**Calculated lattice parameter c and elastic constant C44 for crystals of space group P-42m that contain nitrogen**

This memo covers 9 crystals of space group P-42m that contain nitrogen. For each one the table gives lattice parameter c and elastic constant C44, as calculated with PBE in VASP.

| crystal | c (Å) | C44 (GPa) |
|---|---|---|
| ScAlGa2N4 | 4.56 | 104 |
| Al2GaInN4 | 4.59 | 130 |
| AlGaIn2N4 | 4.80 | 105 |
| Sc2GaInN4 | 4.80 | 64 |
| Y2GaInN4 | 4.96 | 41 |
| YAl2InN4 | 4.90 | 66 |
| GaInB2N4 | 4.47 | 143 |
| ScAl2InN4 | 4.78 | 91 |
| ScAlIn2N4 | 4.78 | 84 |

Of all the crystals listed, GaInB2N4 has the highest elastic constant C44 (143 GPa) and Y2GaInN4 the lowest (41 GPa). Sorting by elastic constant C44 mostly sorts by lattice parameter c in reverse: crystals with a higher elastic constant C44 generally show a smaller lattice parameter c. Compare AlGaIn2N4 with ScAl2InN4: AlGaIn2N4 has the higher elastic constant C44, 105 GPa against 91 GPa, and still its lattice parameter c is larger, 4.80 Å against 4.78 Å.